# Crystals that contain indium: band gaps

Using HSE06@PBE as implemented in GPAW 26.7.0, the band gaps of 16 crystals that contain indium were calculated. The results are shown below. Before these calculations, the structures were relaxed with r2SCAN. The mean atomic mass is taken from the formula of each crystal, not from the calculations.

| crystal | structure | mean atomic mass (u) | band gap (eV) |
|---|---|---|---|
| AlGaIn6Te8 | Amm2 | 112.90 | 0.605 |
| ZnIn2Te3Se | Cm | 108.11 | 1.255 |
| InTlS2 | I222 | 95.83 | 1.039 |
| Al2Ga3InSb6 | Cm | 92.38 | 0.672 |
| AlInAs2 | P3m1 | 72.91 | 1.258 |
| InCdS2Cl | P2/m | 65.36 | 1.486 |
| Al4GaInAs6 | C222 | 61.83 | 1.932 |
| Al5InAs6 | Pm | 58.27 | 1.961 |
| AlIn2P3 | P3m1 | 58.26 | 1.936 |
| InBAsP | Pmn2_1 | 57.88 | 0.878 |
| ZrIn2SnO6 | R32 | 53.56 | 2.495 |
| AlIn3O6 | R3 | 46.74 | 3.315 |
| InAlN2 | Cm | 42.45 | 2.262 |
| MgZnIn2Si2N6 | P1 | 38.29 | 3.060 |
| MgAlInO4 | Imma | 32.87 | 4.297 |
| Na3InF6 | Fm-3m | 29.78 | 6.966 |

The mean atomic mass and the band gap tend to move in opposite directions: a higher mean atomic mass usually comes with a smaller band gap. InCdS2Cl goes against this trend. Its mean atomic mass is higher than that of InBAsP, 65.36 u against 57.88 u. Yet its band gap is larger, 1.486 eV against 0.878 eV. Averaged over the 3 crystals that contain oxygen, the band gap is 3.369 eV, compared with 1.947 eV for the rest. Among these crystals, Na3InF6 has the largest band gap, at 6.966 eV, and AlGaIn6Te8 the smallest, at 0.605 eV.